For 15 crystals that contain bismuth, the volume per atom and band gap listed in the table are results of calculations carried out with GPAW 26.7.0 at the PBE+D3(BJ) level. The column of mean atomic masses derives from the formulas and not from the calculations.

\begin{tabular}{lrrrr}
\hline
crystal & structure & mean atomic mass (u) & volume per atom (Å³) & band gap (eV) \\
\hline
LiBiCl4 & C2/m & 60 & 25.37 & 2.808 \\
YBiTeO2 & I4mm & 91 & 19.26 & 0.945 \\
CaMg2Bi2 & P-3m1 & 101 & 29.13 & 0.682 \\
NbBiCl8 & C2/m & 59 & 27.68 & 0.520 \\
Bi2Sb2Te3S3 & R3m & 114 & 28.16 & 0.416 \\
Bi4TeSeS4 & Cm & 117 & 27.35 & 0.394 \\
Sc2Bi2Te3Se3 & Cm & 113 & 28.36 & 0.379 \\
CuBiI2Br2 & P2/m & 114 & 31.90 & 0.332 \\
Bi2Sb2Se3S3 & R3m & 99 & 25.84 & 0.307 \\
BiSbTe3 & P2\_1/m & 143 & 32.76 & 0.164 \\
Ta3Bi3Te4Se2 & P3m1 & 153 & 27.26 & 0.000 \\
Bi2Sb2Te5Se & Cm & 138 & 30.78 & 0.000 \\
PtBi2 & P31m & 204 & 25.35 & 0.000 \\
Bi5SbTe6 & P3m1 & 161 & 33.06 & 0.000 \\
TaBiAs2Cl2 & P-6m2 & 102 & 21.41 & 0.000 \\
\hline
\end{tabular}

A mean band gap of 1.109 eV is found for the 3 crystals that contain chlorine, whereas the others reach an average of 0.302 eV. In most of these crystals a larger band gap is matched by a lower mean atomic mass, although this holds as a tendency rather than a rule. One pair that goes against it is Bi2Sb2Te3S3 and Bi2Sb2Se3S3. Although Bi2Sb2Te3S3 has the larger band gap, 0.416 eV compared with 0.307 eV, its mean atomic mass of 114 u is higher than the 99 u of Bi2Sb2Se3S3.

Band gaps calculated with PBE+D3(BJ) are usually smaller than measured ones.